Films with (11-20) faces compared by band gap and electron affinity

For 12 films with (11-20) faces, the band gap and electron affinity given here were computed with HSE06, using the unnamed plane-wave code. All structures were first relaxed with r2SCAN, and the properties were then calculated on those geometries.

| crystal | crystal structure | film | band gap (eV) | electron affinity (eV) |
|---|---|---|---|---|
| MgMoN2(11-20) | P6_3/mmc | 5.8 Å | 0.45 | 3.1 |
| MnNiF6(11-20) | R-3 | 9.9 Å | 0.46 | 8.6 |
| LiNbO2(11-20) | P6_3/mmc | 7.2 Å | 1.01 | 2.3 |
| MgZn2N2(11-20) | P-3m1 | 8.3 Å | 1.09 | 4.0 |
| SrCaCu2P2(11-20) | P-3m1 | 6.0 Å | 1.12 | 3.1 |
| GaInAs2(11-20) | R3m | 10.4 Å | 1.41 | 3.9 |
| HgGeS(11-20) | P3m1 | 5.3 Å | 1.69 | 4.0 |
| WO3(11-20) | P6/mmm | 12.4 Å | 1.86 | 6.2 |
| Al3GaP2N2(11-20) | P3m1 | 8.7 Å | 1.88 | 3.7 |
| NaCoO2(11-20) | R-3m | 7.2 Å | 2.29 | 2.5 |
| Zn3Hg2SeS4(11-20) | R3m | 7.9 Å | 2.33 | 4.1 |
| AlInP2(11-20) | R3m | 4.0 Å | 2.80 | 3.4 |

Of the crystals in the table, AlInP2(11-20) has the largest band gap, at 2.80 eV, and MgMoN2(11-20) has the smallest, at 0.45 eV. Whatever the electron affinity, the band gap varies without any evident dependence on it in this set.